Using LDA in GPAW with local orbitals, we calculated the minimum direct gaps of 10 crystals that contain germanium, and the results are listed below. Before these calculations, the crystal structures were relaxed with rev-vdW-DF2. For mean atomic mass, the formula is all that is needed, so this column is not a calculated property.

| crystal | structure | mean atomic mass (u) | minimum direct gap (eV) |
|---|---|---|---|
| Ge4Se3S | P2_1 | 69.94 | 0.9 |
| GeSe | Pnma | 75.80 | 0.8 |
| Ge2Pb2TeSe3 | Pm | 115.52 | 0.6 |
| GeBi2Sb2Te7 | P-3m1 | 135.61 | 0.3 |
| GeF2 | rutile | 36.88 | 2.9 |
| GeSn3O4 | P2_1 | 61.59 | 1.4 |
| MgGeTeSe | P-6m2 | 75.88 | 0.9 |
| GeF2 | Pnma | 36.88 | 4.3 |
| Sc2Ge2O5 | P-3m1 | 35.02 | 1.0 |
| Ga2Ge2O5 | P-3m1 | 40.52 | 0.9 |

At the top end of the minimum direct gap range sits GeF2 (Pnma) with 4.3 eV, and at the bottom end sits GeBi2Sb2Te7 with 0.3 eV. There is a general tendency for the mean atomic mass to be lower in crystals whose minimum direct gap is larger. Counterexample: GeF2 (rutile), minimum direct gap 2.9 eV, mean atomic mass 36.88 u, against Sc2Ge2O5, minimum direct gap 1.0 eV, mean atomic mass 35.02 u. The minimum direct gap is larger for GeF2 (rutile), the mean atomic mass higher. On average, the minimum direct gap is 0.6 eV for the 3 crystals that contain tellurium, and 1.7 eV for the others. Calculations of this kind say nothing about whether all these crystals can be made. Some of them exist only as predictions.